## Calculated change in volume per atom and distance to the site's neighbours of point defects in crystals that contain oxygen

We calculate the change in volume per atom and distance to the site's neighbours of 12 point defects in crystals that contain oxygen with SevenNet-0, using SevenNet, and collect the results in the table below.

```
crystal     crystal structure                      defect  change in volume (%)  mean distance to neighbours (Å)
MgZnCdO3                 P3m1  Cl-doped, cell of 36 atoms                 3.062                             2.59
Sc2Si2O7                 C2/m   Y-doped, cell of 33 atoms                 1.692                             2.31
IrRu3O8                   R-3  Cl-doped, cell of 24 atoms                 4.002                             2.22
Zn2Al3GaO8               R-3m   F-doped, cell of 28 atoms                 2.182                             2.15
BaSrTi2O6                P4mm   F-doped, cell of 40 atoms                −0.689                             2.15
MgCdSn2O6                  R3  Al-doped, cell of 40 atoms                −1.268                             2.02
Sr2AlMoO6               Fm-3m  Ta-doped, cell of 40 atoms                 0.108                             2.00
Mg3ZnO4                  P2/m  Al-doped, cell of 32 atoms                 0.916                             1.98
SnSiO4                   Cmmm   B-doped, cell of 24 atoms                 3.723                             1.95
Mg3Zn2CdO6               P3m1  Al-doped, cell of 36 atoms                −0.273                             1.83
ZrHfSi2O8               I-4m2  Ga-doped, cell of 36 atoms                 1.968                             1.81
ZnSiO3                   Imm2                      25% Al                 3.082                             1.79
```

Sorting by distance to the site's neighbours does not bring the change in volume per atom values into any clear order. Al-doped Mg3Zn2CdO6 and Ga-doped ZrHfSi2O8 show that a similar distance to the site's neighbours (1.83 Å and 1.81 Å) can go with clearly different changes in volume per atom (−0.273 % and 1.968 %). At the top of the range for change in volume per atom stands Cl-doped IrRu3O8 with 4.002 %. At the bottom stands Al-doped MgCdSn2O6 with −1.268 %.